## Table of heat capacity at 300 K, effective electron mass and elastic constant C12 for crystals of space group P4/nmm

Listed below are the calculated heat capacity at 300 K, effective electron mass and elastic constant C12 of 10 crystals of space group P4/nmm. The calculations were done with PBEsol in Quantum ESPRESSO. Unlike the other columns, the mean atomic mass does not come from the calculations but simply from the formula.

```
crystal  isobaric heat capacity at 300 K (J/(K·mol of atoms))  electron mass (mₑ)  C12 (GPa)  mean atomic mass (u)
LiBeP                                                    20.3                 0.3       7.33                    16
KMgP                                                     23.5                 0.2       8.83                    31
RbLiS                                                    23.6                 0.3      13.15                    41
SrClF                                                    24.1                 0.5      29.09                    47
CaZnAsF                                                  23.8                 0.2      24.78                    50
KLiTe                                                    24.2                 0.2       8.50                    58
BaBrF                                                    24.8                 0.5      26.52                    79
PbClF                                                    25.3                 0.4      46.39                    87
BaIF                                                     25.0                 0.5      24.86                    94
PbIF                                                     24.6                 0.4      21.39                   118
```

Of all entries, PbClF shows the highest elastic constant C12, at 46.39 GPa, while LiBeP shows the lowest elastic constant C12, at 7.33 GPa. Looking down the table, one sees that the elastic constant C12 mostly follows the heat capacity at 300 K: crystals with a higher heat capacity at 300 K usually have a higher elastic constant C12. A comparison of KLiTe with RbLiS runs against this tendency: KLiTe has a higher heat capacity at 300 K (24.2 J/(K·mol of atoms) against 23.6 J/(K·mol of atoms)), and yet its elastic constant C12, 8.50 GPa, is lower than the 13.15 GPa of RbLiS. The tendency is broken again by BaIF and SrClF. For BaIF we find a higher heat capacity at 300 K than for SrClF, namely 25.0 J/(K·mol of atoms) against 24.1 J/(K·mol of atoms), and yet an elastic constant C12 of 24.86 GPa, which is lower than the 29.09 GPa found for SrClF. The heat capacity at 300 K hardly distinguishes SrClF (24.1 J/(K·mol of atoms)) from KLiTe (24.2 J/(K·mol of atoms)), but the elastic constant C12 does: 29.09 GPa against 8.50 GPa.